Debye temperature, density and Grüneisen parameter across a set of crystals that contain osmium

Calculated values of Debye temperature, density and Grüneisen parameter for 16 crystals that contain osmium are collected in the table. The calculations used PET-OMAD-S in UPET.

```
crystal,structure,elastic Debye temperature (K),density (g/cm³),Grüneisen parameter at 300 K
Al2CoOs,P4/mmm,489.8,10.1,1.748
OsS2,Pa-3,488.3,9.6,1.554
Al2NiOs,P4/mmm,473.1,9.9,1.777
Al4Ni3Os,Im-3m,470.5,8.0,1.884
RuOsSi2,P4/mmm,466.1,11.6,2.428
Ti3Ru2Os,P-3m1,441.4,10.5,1.794
OsSi,CsCl type,437.5,14.3,2.386
Al2RuOs,P4/mmm,436.9,10.8,1.812
OsAsS,P2_1/c,430.7,10.2,1.284
AlOs,CsCl type,404.5,13.5,1.902
TiOs,CsCl type,401.7,13.8,1.853
ZrTi2Os3,P-3m1,368.5,13.7,1.748
YOs2Si2,I4/mmm,354.4,10.6,1.966
ZrOs,CsCl type,338.0,13.6,1.722
LaOs2Si2,I4/mmm,337.8,10.9,1.376
ScOs2,P6_3/mmc,284.4,14.5,1.931
```

With 489.8 K, Al2CoOs has the highest Debye temperature in the table, while ScOs2 has the lowest, 284.4 K. The Debye temperature and the density tend to move in opposite directions: a crystal whose Debye temperature is higher usually has a lower density. Against the trend, the density of OsSi (14.3 g/cm³) is higher than that of YOs2Si2 (10.6 g/cm³), even though the Debye temperature of OsSi is higher, 437.5 K against 354.4 K. RuOsSi2 and OsAsS also go against the tendency. The Debye temperature of RuOsSi2 is higher, 466.1 K compared with 430.7 K, but the density of RuOsSi2 is higher, 11.6 g/cm³ compared with 10.2 g/cm³. Taking the 5 crystals that contain aluminium as one group, their mean Debye temperature is 455.0 K, against 395.3 K for the rest.